The following 17 crystals that contain vanadium are listed with their formation energy and density, as calculated in SIESTA 5.4.2 with RPBE.

| crystal | formation energy (eV/atom) | density (g/cm³) |
|---|---|---|
| Ti2VMo2N5 (I4mm) | -1.00 | 6.859 |
| VCo2Ni2Si3 (Pm) | -0.35 | 6.405 |
| HfTiV2O8 (P2) | -2.65 | 5.137 |
| V2WGe6 (C222) | 0.00 | 8.517 |
| V2Co (antifluorite) | 0.40 | 6.097 |
| ZrVSiGe (Pm) | -0.44 | 6.016 |
| VNi3Si8 (Cmmm) | -0.15 | 4.372 |
| TaVO5 (Pmn2_1) | -2.54 | 5.423 |
| VC (rock salt) | -0.50 | 5.701 |
| VN (rock salt) | -1.00 | 6.025 |
| NbVMo (I4mm) | -0.07 | 8.248 |
| HfNbV2O8 (P2) | -2.57 | 5.414 |
| Ti2Nb2VN5 (I4mm) | -1.34 | 6.557 |
| HfVO4 (P-4m2) | -2.63 | 7.507 |
| Ti2VW2N5 (I4mm) | -0.90 | 9.762 |
| Ti3VSi8 (Pmm2) | -0.45 | 4.051 |
| HfTiVN3 (P3m1) | -1.50 | 8.600 |

The highest density belongs to Ti2VW2N5, at 9.762 g/cm³. The lowest belongs to Ti3VSi8, at 4.051 g/cm³. In this table, formation energy does not follow density in any clear way.